Computed Young's modulus and elastic constant C33 for a set of crystals that contain sulfur

With UPET, the Young's modulus and elastic constant C33 were computed at the PET-OMat-S level for 13 crystals that contain sulfur, which are collected in the following table.

| crystal | structure | Young's modulus (GPa) | C33 (GPa) |
|---|---|---|---|
| ZnCd7Te4S4 | R3m | 37.54 | 76.96 |
| Mg5TeSeS3 | R3m | 46.20 | 83.13 |
| Y2MgTiS6 | P-6m2 | 52.22 | 71.59 |
| CdSnS2 | R-3m | 59.51 | 82.55 |
| Li2Cu2MoS4 | I-42m | 59.72 | 70.00 |
| Pb5TeSe2S2 | R-3m | 60.07 | 63.79 |
| Mg2CdSn2S5 | I4/mmm | 64.98 | 89.88 |
| Zn5HgSe2S4 | P3m1 | 71.53 | 116.87 |
| Zn5TeS4 | I-4m2 | 75.72 | 84.73 |
| Mn4GeS8 | F-43m | 100.18 | 149.91 |
| ZnBeS2 | P-4m2 | 114.61 | 125.12 |
| NbCr2AlS6 | R3 | 117.30 | 105.83 |
| TiWSN | P-6m2 | 129.96 | 299.36 |

Among the listed crystals, the elastic constant C33 of TiWSN is highest and that of Pb5TeSe2S2 is lowest, with 299.36 GPa and 63.79 GPa respectively. Crystals with a higher Young's modulus tend to have a higher elastic constant C33 as well. One deviation is found for Pb5TeSe2S2 and Mg5TeSeS3. The Young's modulus is 60.07 GPa for Pb5TeSe2S2 and 46.20 GPa for Mg5TeSeS3, while the elastic constant C33 is 63.79 GPa and 83.13 GPa, so the elastic constant C33 of Pb5TeSe2S2 is lower despite its higher Young's modulus. A further exception is found for Li2Cu2MoS4 and ZnCd7Te4S4: the Young's modulus of Li2Cu2MoS4 is higher (59.72 GPa against 37.54 GPa), yet its elastic constant C33 is lower (70.00 GPa against 76.96 GPa).